**Results for crystals of space group Imm2: density of states near the Fermi level, product of resistivity and mean free path, Fermi velocity and mean nearest-neighbour distance**

The table lists the density of states near the Fermi level, product of resistivity and mean free path, Fermi velocity and mean nearest-neighbour distance of 13 crystals of space group Imm2, calculated with PBEsol in VASP 6.6.1.

```
crystal  DOS within 0.2 eV of the Fermi level (states/eV per atom)  resistivity × mean free path (×10⁻¹⁶ Ω m²)  mean Fermi velocity (×10⁵ m/s)  mean nearest-neighbour distance (Å)
NbMoN2                                                       0.359                                      10.742                           4.965                               2.1838
HfTi3                                                        1.063                                      12.025                           2.612                               2.8817
NbWMo2                                                       0.464                                       7.911                           7.586                               2.7297
PtRu3                                                        1.060                                       5.903                           3.959                               2.6419
Cu3Pt                                                        0.404                                       8.911                           6.214                               2.5517
VMoN2                                                        0.467                                       8.705                           4.092                               2.1000
InCuAg                                                       0.245                                       9.983                          11.963                               2.7149
FeCoPd                                                       1.092                                       7.997                           2.504                               2.5139
FeCoNi                                                       1.135                                       6.862                           2.451                               2.4420
TaNbMo2                                                      0.584                                       7.909                           6.525                               2.7354
FeCoPt                                                       1.122                                       7.293                           2.729                               2.5514
InAgSn                                                       0.394                                       9.036                          10.977                               3.0254
Ni3Pt                                                        1.819                                       6.017                           1.868                               2.5145
```

Of the crystals listed, HfTi3 has the largest product of resistivity and mean free path, at 12.025 ×10⁻¹⁶ Ω m², and PtRu3 the smallest, at 5.903 ×10⁻¹⁶ Ω m². A larger product of resistivity and mean free path mostly goes with a lower density of states near the Fermi level. The tendency does not hold for HfTi3 compared with NbWMo2. With product of resistivity and mean free path values of 12.025 ×10⁻¹⁶ Ω m² and 7.911 ×10⁻¹⁶ Ω m², their densities of states near the Fermi level are 1.063 states/eV per atom and 0.464 states/eV per atom, so the density of states near the Fermi level of HfTi3 is higher. For PtRu3 (5.903 ×10⁻¹⁶ Ω m²) and Ni3Pt (6.017 ×10⁻¹⁶ Ω m²), the product of resistivity and mean free path is nearly the same, whereas the density of states near the Fermi level is 1.060 states/eV per atom for the former and 1.819 states/eV per atom for the latter. A mean product of resistivity and mean free path of 7.031 ×10⁻¹⁶ Ω m² is obtained for the 4 crystals that contain platinum, compared with 9.019 ×10⁻¹⁶ Ω m² for the rest.